# Crystals of four elements: formation energy and volume per atom

The table below gives the formation energy and volume per atom of 18 crystals of four elements, calculated with PBEsol in the unnamed plane-wave code.

```
crystal               formation energy (eV/atom)  volume per atom (Å³)
Zn3Ge2As2O2 (I4/mmm)                      -0.356                15.310
Ba2CaSn3O9 (P-3m1)                        -2.252                13.661
LaAgSeO (P3m1)                            -1.658                22.847
La2TiAlSe6 (P4/mmm)                       -1.234                23.336
Sr2NiTeO6 (Immm)                          -1.783                14.212
ZnCd3Hg2Te6 (P3m1)                        -0.289                33.223
BaSrCu2Ge6 (Amm2)                         -0.404                19.998
Zr2Nb3C2N3 (Cm)                           -1.175                11.307
Ti2Al5Cu2Rh5 (P4mm)                       -0.780                13.425
La2AlGaNi8 (P-6m2)                        -0.411                14.441
VMoSi2Ge2 (Aem2)                          -0.375                13.728
Al2GeO4F2 (Pnma)                          -2.828                10.225
GeSnSb2Te5 (Cm)                           -0.104                31.064
Sr5CaNb2O8 (I4/mmm)                       -2.268                14.351
LaFeAsO (P4/nmm)                          -1.856                16.668
MnCo2WP2 (Pmn2_1)                         -0.611                11.384
TaNbPb2S4 (P-3m1)                         -0.972                21.234
Mn2FeCo2Ni7 (Pm)                          -0.048                10.648
```

The values of formation energy span the interval between Al2GeO4F2, with -2.828 eV/atom, and Mn2FeCo2Ni7, with -0.048 eV/atom. Judged from this table, formation energy and volume per atom are not related in any obvious manner. Averaged over the 7 crystals that contain oxygen, the formation energy is -1.857 eV/atom. For the others the mean is -0.582 eV/atom.